The table that follows gathers 18 crystals of space group P-3m1 together with their formation energy, volume per atom and density. The values are not measured but calculated, with rVV10 as implemented in the unnamed plane-wave code. The column of mean atomic masses stands apart from the others: its values follow from the composition alone.

```
crystal      formation energy (eV/atom)  volume per atom (Å³)  density (g/cm³)  mean atomic mass (u)
Sc2CCl2                         -1.7307                 18.28            3.140                  34.6
Sc2Ge2S5                        -1.2775                 21.40            3.409                  43.9
Ga2CuS4                         -0.6044                 20.43            3.847                  47.3
Ti3Se2S4                        -1.3266                 20.60            3.849                  47.8
Ga2Ge2S5                        -0.5069                 20.14            4.076                  49.4
NbSn2S6                         -0.6772                 22.35            4.315                  58.1
TaSn4S10                        -0.5977                 22.87            4.726                  65.1
CrSe2                           -0.4174                 20.87            5.569                  70.0
TaNbS4                          -1.1631                 19.78            5.625                  67.0
ZrTeSe                          -1.0717                 28.67            5.749                  99.3
ZrSnTe4                         -0.4450                 32.67            6.103                 120.1
GeSnTe4                         -0.0416                 31.16            6.233                 117.0
Ga2GeBi2Se7                     -0.3372                 25.89            6.323                  98.6
LiHgB2C2                        -0.0309                 10.84            6.463                  42.2
V2Pb2Te5                        -0.1743                 30.40            7.005                 128.3
InHgB2C2                         0.3968                 13.28            7.527                  60.2
InAuB2C2                         0.4047                 12.93            7.648                  59.6
W2Se3S                          -0.5616                 20.65            8.532                 106.1
```

By and large, volume per atom and mean atomic mass move in the same direction in this table. Consider Sc2Ge2S5 and TaNbS4. The volume per atom is 21.40 Å³ for Sc2Ge2S5 and 19.78 Å³ for TaNbS4, so Sc2Ge2S5 has the larger volume per atom. Its mean atomic mass, however, is lower: 43.9 u, as against 67.0 u. Averaged over the 4 crystals that contain tellurium, the volume per atom is 30.73 Å³. For the remaining crystals the mean is 19.31 Å³.